# Crystals of space group I4_1/a and their calculated minimum direct gaps

The table below gives the minimum direct gaps of 11 crystals of space group I4_1/a, as calculated with r2SCAN in VASP. All structures used here were first relaxed with PBEsol. The values of mean atomic mass are taken from the formula of each crystal and were not calculated.

| crystal | mean atomic mass (u) | minimum direct gap (eV) |
|---|---|---|
| ZnCu2O4 | 36.64 | 0.55 |
| NbO2 | 41.63 | 0.72 |
| VInO4 | 38.29 | 2.08 |
| VAlO4 | 23.65 | 2.32 |
| NaIO4 | 35.65 | 2.48 |
| KIO4 | 38.33 | 2.62 |
| YVO4 | 33.97 | 3.08 |
| KBrO4 | 30.50 | 3.64 |
| BaMoO4 | 49.55 | 4.44 |
| ZrHfO4 | 55.62 | 4.85 |
| KClO4 | 23.09 | 6.24 |

Within this set of crystals, the mean atomic mass shows no evident dependence on the minimum direct gap. The largest minimum direct gap in the table belongs to KClO4 (6.24 eV). The smallest is that of ZnCu2O4 (0.55 eV). Down one group of the periodic table, with all other elements unchanged, the minimum direct gap falls steadily: KClO4 6.24 eV, KBrO4 3.64 eV, KIO4 2.62 eV. Averaged over the 3 crystals that contain potassium, the minimum direct gap amounts to 4.17 eV. For the others, the average is 2.56 eV.